# Results for crystals of space group I-4m2 that contain nitrogen: density, formation energy and band gap

The values below are density, formation energy and band gap of 14 crystals of space group I-4m2 that contain nitrogen, computed with r2SCAN as implemented in VASP 6.6.1.

```
crystal     density (g/cm³)  formation energy (eV/atom)  band gap (eV)
Sc3Ge2N3O4              5.1                     -1.7692            1.7
HfTiCN                  9.5                     -1.5674            0.0
Zr2Hf2CN2               9.9                     -1.4332            0.0
ZrBN2Cl                 4.0                     -1.3934            3.0
TiTa2NbN4              11.1                     -1.2957            0.0
ScAl2InN4               5.4                     -1.1205            2.4
YScIn2N4                6.7                     -0.9903            1.6
TiMoN                   7.3                     -0.9243            0.0
TaMoN                  12.8                     -0.7358            0.0
CaMgHN                  2.5                     -0.7350            1.8
AlB2PN2                 3.2                     -0.7319            1.4
Al4GaAs3N2              4.2                     -0.5566            1.4
B3AsN2                  4.6                     -0.2755            1.2
B7Sb2N5                 4.9                     -0.1718            0.0
```

Crystals with a larger band gap mostly have a lower density, though not without exception. ScAl2InN4 has a larger band gap than AlB2PN2 (2.4 eV against 1.4 eV), yet its density is higher: 5.4 g/cm³ against 3.2 g/cm³. The highest density in the table belongs to TaMoN (12.8 g/cm³), the lowest to CaMgHN (2.5 g/cm³). Averaged over the 3 crystals that contain titanium, the density is 9.3 g/cm³, compared with 5.8 g/cm³ for the rest.